The table below lists the work function, mean nearest-neighbour distance and surface energy of 8 films with (10-10) faces, as I calculated them with PBEsol in VASP.

| crystal | crystal structure | film | work function (eV) | mean nearest-neighbour distance (Å) | surface energy (J/m²) |
|---|---|---|---|---|---|
| TiNbN2(10-10) | P-3m1 | 7.6 Å | 4.04 | 2.083 | 2.057 |
| Al(10-10) | hcp | 14.8 Å | 4.28 | 2.826 | 0.980 |
| Nb2CN(10-10) | R-3m | 4.5 Å | 4.26 | 2.026 | 3.043 |
| RhTe2(10-10) | CdI2 type | 10.2 Å | 4.75 | 2.572 | 0.831 |
| NbN(10-10) | NiAs type | 7.5 Å | 4.19 | 2.151 | 2.332 |
| Cu5Pt(10-10) | P-3m1 | 4.5 Å | 4.81 | 2.441 | 1.851 |
| TiSi(10-10) | NiAs type | 11.8 Å | 4.33 | 2.512 | 1.487 |
| AuPt(10-10) | R-3m | 5.7 Å | 5.56 | 2.702 | 1.655 |

The mean nearest-neighbour distance and the surface energy tend to move in opposite directions, with some exceptions. I note Al(10-10) and RhTe2(10-10) as one departure from the rule. The mean nearest-neighbour distance of Al(10-10) (2.826 Å) is larger than that of RhTe2(10-10) (2.572 Å), and still its surface energy, 0.980 J/m², is higher than 0.831 J/m².